**Worked example: densities of crystals that contain tin**

The table below lists the calculated densities of 17 crystals that contain tin, obtained with SevenNet-0 in SevenNet 0.13.0. Only the mean atomic mass was obtained without calculation, simply from the formula.

\begin{tabular}{lrr}
\hline
crystal & density (g/cm³) & mean atomic mass (u) \\
\hline
Li4Mg2Sn2SeS7 (P1) & 2.75 & 38.6 \\
Li2MgSnSe2S2 (Pc) & 3.20 & 47.4 \\
RbSnBr3 (cubic perovskite) & 3.67 & 88.8 \\
TiSn3S8 (R-3m) & 3.91 & 55.0 \\
Li2SnTe3 (Cc) & 4.36 & 85.9 \\
GeSn (P3m1) & 5.28 & 95.7 \\
Zr2TiSn3O9 (Amm2) & 5.59 & 48.7 \\
SiGeSn2O8 (C2/m) & 6.04 & 38.8 \\
Cu2HgSnSe4 (I-42m) & 6.20 & 95.3 \\
NbSn2SbO6 (P4/mmm) & 6.28 & 54.8 \\
SnPb4S5 (I4/mmm) & 6.89 & 110.8 \\
ZnSnPb6Te5Se3 (Amm2) & 7.54 & 143.9 \\
Ca2Hg3Sn (R-3m) & 8.10 & 133.4 \\
Ni3Sn4 (C2/m) & 8.44 & 93.0 \\
BaHfSnPbO6 (P4mm) & 8.46 & 73.8 \\
In2Ag3Au3Sn (P3m1) & 9.82 & 140.3 \\
Cu3Au4PdSn4 (C2/m) & 11.30 & 130.0 \\
\hline
\end{tabular}

- Density and mean atomic mass tend to move together here, a higher density mostly coming with a higher mean atomic mass.
- Against the tendency, SiGeSn2O8 combines a higher density than RbSnBr3 (6.04 g/cm³ against 3.67 g/cm³) with a mean atomic mass that is lower (38.8 u against 88.8 u).
- The larger volume per atom of RbSnBr3 explains the result: 40.161 Å³, compared with 10.684 Å³ for SiGeSn2O8. Density being mean atomic mass over volume per atom, RbSnBr3 ends up less dense although its atoms are heavier.